# Overview of the minimum direct gaps of crystals that contain phosphorus

The following table contains calculated minimum direct gaps for 9 crystals that contain phosphorus. The calculations were done with GLLB-SC in GPAW. Before these calculations, I relaxed all structures with PBEsol. Unlike the other columns, the mean atomic mass was not calculated but obtained from the formula.

| crystal | structure | minimum direct gap (eV) | mean atomic mass (u) |
|---|---|---|---|
| ZrP2S6 | Fdd2 | 3.66 | 38 |
| Al2InAsP2 | Imm2 | 2.22 | 51 |
| Sr2PBr | R-3m | 3.42 | 72 |
| SrCd2P2 | P-3m1 | 1.75 | 75 |
| Ru3OsP8 | C2/m | 1.49 | 62 |
| Ga2In2As3P | Fmm2 | 0.59 | 78 |
| Ga2InP3 | I-4m2 | 2.18 | 58 |
| HgP2 | P4_32_12 | 2.07 | 88 |
| AlGa2P3 | I-4m2 | 2.84 | 43 |

As a rule, though with some exceptions, I find a smaller minimum direct gap for crystals whose mean atomic mass is higher. The tendency does not hold for Sr2PBr and Al2InAsP2. The mean atomic mass of Sr2PBr is higher (72 u, against 51 u for Al2InAsP2). Its minimum direct gap is larger (3.42 eV, against 2.22 eV). Of the crystals in the table, 3 contain indium. Their mean minimum direct gap is 1.66 eV, while that of the others is 2.54 eV. The smallest minimum direct gap in this set is that of Ga2In2As3P (0.59 eV), and the largest is that of ZrP2S6 (3.66 eV).